# Change in volume per atom, density of states near the Fermi level and distance to the site's neighbours of point defects in crystals that contain aluminium

None of the values below were measured. The change in volume per atom, density of states near the Fermi level and distance to the site's neighbours of these 6 point defects in crystals that contain aluminium were calculated with r2SCAN in VASP 6.6.1.

```
crystal,crystal structure,defect,change in volume (%),DOS within 0.4 eV of the Fermi level (states/eV per atom),mean distance to neighbours (Å)
AlGa2Sb2P,P3m1,"Se-doped, cell of 24 atoms",-0.614,0.170,2.60
TiTaAl6,P4/mmm,"W-doped, cell of 32 atoms",-0.868,0.267,2.80
AlInAs2,P-3m1,12.5% Sn,4.165,0.317,2.96
TiTaAl4,Amm2,16.7% Zr,1.208,0.388,2.87
Al3InNi4,Im-3m,"Ga-doped, cell of 32 atoms",-1.803,0.446,2.45
Ti4AlSi3,Pm,8.33% Ga,0.662,0.509,2.62
```

AlInAs2 with 12.5% Sn tops the list for change in volume per atom with 4.165 %, while Ga-doped Al3InNi4 comes last with −1.803 %. As a rule, distance to the site's neighbours and change in volume per atom rise together in this table. Not every pair fits. With a distance to the site's neighbours of 2.80 Å, W-doped TiTaAl6 is ahead of Se-doped AlGa2Sb2P at 2.60 Å, but its change in volume per atom of −0.868 % is smaller than the −0.614 % of Se-doped AlGa2Sb2P.